Effective electron mass and band gap of crystals that contain copper

Using GPAW with PBE, effective electron mass and band gap were calculated for 12 crystals that contain copper. The table gives the results.

\begin{tabular}{lrr}
\hline
crystal & electron mass (mₑ) & band gap (eV) \\
\hline
BaCu2Se2 (I4/mmm) & 0.215 & 0.4 \\
K2CuAs (Cmcm) & 0.278 & 1.0 \\
Na2LiCu3Cl6 (P31m) & 0.346 & 1.1 \\
Cu2BiSbS4 (P2\_1/m) & 0.486 & 0.5 \\
LiHf2CuSe5 (Cmcm) & 0.511 & 0.5 \\
NaCuO (P4/mmm) & 0.537 & 0.4 \\
ScCuS2 (P3m1) & 0.767 & 0.9 \\
MgTiCu2O4 (C2/m) & 0.826 & 0.9 \\
Na2CuAgO4 (Amm2) & 0.952 & 0.3 \\
TaCu3Te2S2 (Cmm2) & 0.996 & 1.2 \\
ScCuS2 (I-42d) & 1.040 & 1.2 \\
Cs2InCuBr6 (I4/mmm) & 1.041 & 0.6 \\
\hline
\end{tabular}

The effective electron mass ranges from 0.215 mₑ for BaCu2Se2 to 1.041 mₑ for Cs2InCuBr6. Within this set, the band gap cannot be read off from the effective electron mass. The effective electron mass hardly separates ScCuS2 (I-42d) (1.040 mₑ) from Cs2InCuBr6 (1.041 mₑ), yet the band gap does: 1.2 eV against 0.6 eV.